Each row gives elastic constant C11 and mean nearest-neighbour distance for one of 8 crystals of space group R-3m. The numbers were calculated with PET-OMat-S, using UPET.

```json
[
  {"crystal": "YInP2", "C11 (GPa)": 138.68, "mean nearest-neighbour distance (Å)": 2.7911},
  {"crystal": "CoCuS2", "C11 (GPa)": 161.63, "mean nearest-neighbour distance (Å)": 2.3507},
  {"crystal": "AlNiCu2", "C11 (GPa)": 204.72, "mean nearest-neighbour distance (Å)": 2.5245},
  {"crystal": "Fe2Ni2AsP", "C11 (GPa)": 243.79, "mean nearest-neighbour distance (Å)": 2.2705},
  {"crystal": "Cu5Ir", "C11 (GPa)": 284.14, "mean nearest-neighbour distance (Å)": 2.4156},
  {"crystal": "VSnN2", "C11 (GPa)": 317.68, "mean nearest-neighbour distance (Å)": 2.2013},
  {"crystal": "Sc3InN4", "C11 (GPa)": 369.08, "mean nearest-neighbour distance (Å)": 2.2703},
  {"crystal": "YSc4N5", "C11 (GPa)": 372.89, "mean nearest-neighbour distance (Å)": 2.2897}
]
```

- Where the mean nearest-neighbour distance is larger, the elastic constant C11 is usually lower.
- YSc4N5 and VSnN2 go against this tendency. YSc4N5 has the larger mean nearest-neighbour distance (2.2897 Å against 2.2013 Å), but its elastic constant C11 is higher (372.89 GPa against 317.68 GPa).
- Fe2Ni2AsP has a mean nearest-neighbour distance of 2.2705 Å and Sc3InN4 one of 2.2703 Å. Their elastic constant C11 values, 243.79 GPa and 369.08 GPa, lie well apart.